# Calculated outward shift of the neighbours and defect formation energy for antimony vacancies

Below are outward shift of the neighbours and defect formation energy of 11 antimony vacancies. They come from PBE calculations run in the unnamed plane-wave code.

```
crystal      crystal structure                                                defect  mean outward shift of neighbours (Å)  defect formation energy (eV)
LaSb                 rock salt                          Sb vacancy, cell of 31 atoms                                  0.08                          3.03
Ga3InSb3As                Amm2  Sb vacancy (next to 2 Ga and 2 In), cell of 31 atoms                                 -0.37                          1.37
EuOs4Sb12                 Im-3                          Sb vacancy, cell of 33 atoms                                  0.19                          2.55
YMgBiSb                 P4/nmm                          Sb vacancy, cell of 31 atoms                                 -0.09                          2.16
Al2In2Sb3As                 Pm            Sb vacancy (site 3 of 6), cell of 31 atoms                                 -0.18                          2.54
GaInSb2                  P-4m2           Sb vacancy (next to 4 In), cell of 23 atoms                                 -0.22                          1.80
AlIn5Sb4N2                  Pm            Sb vacancy (site 1 of 4), cell of 23 atoms                                 -0.26                          1.34
Ga3SbAs2                  P3m1                          Sb vacancy, cell of 23 atoms                                 -0.14                          2.17
Y4Bi3Sb                  Pm-3m                          Sb vacancy, cell of 31 atoms                                  0.07                          3.22
La5Sb3                P6_3/mcm                          Sb vacancy, cell of 31 atoms                                  0.03                          3.89
Ga3InSb4                  Amm2           Sb vacancy (next to 4 Ga), cell of 31 atoms                                 -0.03                          2.77
```

The Sb vacancy in EuOs4Sb12 has the largest outward shift of the neighbours in the table, at 0.19 Å. The Sb vacancy in Ga3InSb3As has the smallest, at -0.37 Å. Sorting by the defect formation energy roughly sorts the crystals by the outward shift of the neighbours as well, in the same direction.

The tendency does not hold for the Sb vacancy in La5Sb3 and the Sb vacancy in EuOs4Sb12. The Sb vacancy in La5Sb3 has a higher defect formation energy (3.89 eV vs. 2.55 eV). Its outward shift of the neighbours is nonetheless smaller (0.03 Å vs. 0.19 Å). Consider the Sb vacancy in EuOs4Sb12 and the Sb vacancy in Al2In2Sb3As. Their defect formation energy is almost equal, at 2.55 eV and 2.54 eV. Their outward shift of the neighbours is not, at 0.19 Å and -0.18 Å. The defect energies refer to the pure elements as the source and sink of atoms. The defects carry no charge.